**Density of states near the Fermi level and work function of films with (001) faces that contain silicon**

Each row gives density of states near the Fermi level and work function for one of 9 films with (001) faces that contain silicon. The numbers were calculated with LDA, using VASP. Before these calculations, all structures had been relaxed with PBE.

| crystal | crystal structure | film | DOS within 0.2 eV of the Fermi level (states/eV per atom) | work function (eV) |
|---|---|---|---|---|
| TiSi2(001) | Fddd | 10.7 Å | 0.596 | 3.9 |
| TiCoSi(001) | Pnma | 13.8 Å | 1.089 | 4.0 |
| TiTaSi4(001) | – | 9 Å, Ta at the surface | 0.682 | 4.4 |
| ZrSi2(001) | Cmcm | 5.5 Å | 0.527 | 4.5 |
| Ta3Si4Ge2(001) | C222 | 20.0 Å | 0.561 | 4.5 |
| MoSi2(001) | I4/mmm | 7.9 Å | 0.539 | 4.6 |
| Ni2SiGe(001) | P2_1/m | 17.3 Å | 0.366 | 4.7 |
| Pd2SiGe(001) | P2_1/m | 18.9 Å | 0.367 | 4.7 |
| NiPdSi2(001) | P2_1/m | 17.8 Å | 0.390 | 4.8 |

- NiPdSi2(001) has the largest work function here (4.8 eV). TiSi2(001) has the smallest (3.9 eV).
- A higher density of states near the Fermi level mostly goes with a smaller work function here.
- The tendency does not hold for NiPdSi2(001) compared with Ni2SiGe(001). NiPdSi2(001) has the higher density of states near the Fermi level, 0.390 states/eV per atom against 0.366 states/eV per atom. Its work function of 4.8 eV is still larger than the 4.7 eV of Ni2SiGe(001).
- The 3 crystals that contain titanium have a mean work function of 4.1 eV. The others average 4.6 eV.